## Volume per atom, formation energy and density of crystals of three elements

UPET was used with PET-MAD-S 1.6+D3(BJ) to calculate volume per atom, formation energy and density. The calculations cover 12 crystals of three elements. The table below gives the results. The mean atomic mass is not a calculated result. It follows directly from the chemical formula.

```
crystal	structure	mean atomic mass (u)	volume per atom (Å³)	formation energy (eV/atom)	density (g/cm³)
AlBN2	Pmn2_1	16.5	7.9	-1.2456	3.45
Al3SbAs2	Imm2	58.8	24.6	-0.4486	3.97
ScAlN2	P4/mmm	25.0	9.8	-1.7515	4.22
GaInS2	P6_3mc	62.2	23.8	-0.7675	4.34
Mg2Cd3Te5	R3m	102.4	33.9	-0.7530	5.01
AlGa2Sb3	Cc	88.6	28.6	-0.2140	5.14
ZnIn2Se4	I-42m	87.3	26.9	-0.7486	5.39
AuPF4	Cmmm	50.7	15.2	-1.3302	5.55
Ge2SnN4	P2_1/m	45.7	13.6	-0.0723	5.57
SbSeI	Pnma	109.2	31.9	-0.4839	5.68
Ga5InN6	P31m	45.6	11.9	-0.6162	6.37
HfSi2N4	Imma	41.5	9.9	-1.1700	6.98
```

Knowing the formation energy of a crystal in this table says little about its density. Of all crystals in the table, HfSi2N4 has the highest density, with 6.98 g/cm³. AlBN2 has the lowest, with 3.45 g/cm³.